For this exercise, the band gaps of 10 crystals of space group P3m1 were calculated with WC, using FLEUR, and collected in the table below. We took the crystal structures as previously relaxed with PBEsol. The column for mean atomic mass did not come from the calculations. It was worked out from the formula.

| crystal | mean atomic mass (u) | band gap (eV) |
|---|---|---|
| Cu2RhIr | 105.56 | 0.000 |
| WMoSi | 102.62 | 0.000 |
| CuPdSnSb | 102.61 | 0.000 |
| CoRh | 80.92 | 0.000 |
| GaAlAs2 | 61.64 | 0.629 |
| GaInP2 | 61.62 | 0.584 |
| Ga2AsP | 61.34 | 0.806 |
| FeCo8Ni | 58.60 | 0.000 |
| GaInN2 | 53.14 | 0.294 |
| SiSnC2 | 42.70 | 0.963 |

Crystals with a higher mean atomic mass mostly had a smaller band gap, though the tendency was not strict. Comparing GaAlAs2 with FeCo8Ni gave a counterexample. The mean atomic mass of GaAlAs2, 61.64 u, was higher than that of FeCo8Ni, 58.60 u, whereas its band gap, 0.629 eV, was larger than the 0.000 eV found for FeCo8Ni. The comparison of Ga2AsP and GaInN2 gave a further exception. For Ga2AsP the mean atomic mass came out higher, at 61.34 u against 53.14 u, and the band gap came out larger, at 0.806 eV against 0.294 eV. The 4 crystals that contain gallium had a mean band gap of 0.578 eV, against 0.161 eV for the rest.